## Maximum atomic spin moments, calculated for crystals that contain phosphorus

Calculated values of maximum atomic spin moments are given for 10 crystals that contain phosphorus. The calculations used LDA (VWN) in FLEUR. The geometries used were relaxed with PBEsol in advance. The mean atomic mass column follows directly from each formula and was not calculated.

| crystal | structure | max. spin moment of an atom (μB) | mean atomic mass (u) |
|---|---|---|---|
| TiP | P6_3/mmc | 0.0 | 39 |
| TiP | WC type | 0.3 | 39 |
| MnCoP4 | P2/m | 0.0 | 40 |
| FeP | Pnma | 0.5 | 43 |
| MgCrPBr | Pmm2 | 3.3 | 47 |
| MnCoP | Pnma | 2.5 | 48 |
| MnCoAs2P2 | P2/m | 0.5 | 54 |
| NbMnP | Pnma | 0.8 | 60 |
| GdP | rock salt | 6.9 | 94 |
| DyP | rock salt | 4.9 | 97 |

Where the mean atomic mass is higher, the maximum atomic spin moment is mostly larger too. MnCoAs2P2 and MgCrPBr run against this: MnCoAs2P2 has the higher mean atomic mass (54 u against 47 u), yet its maximum atomic spin moment is smaller, 0.5 μB against 3.3 μB.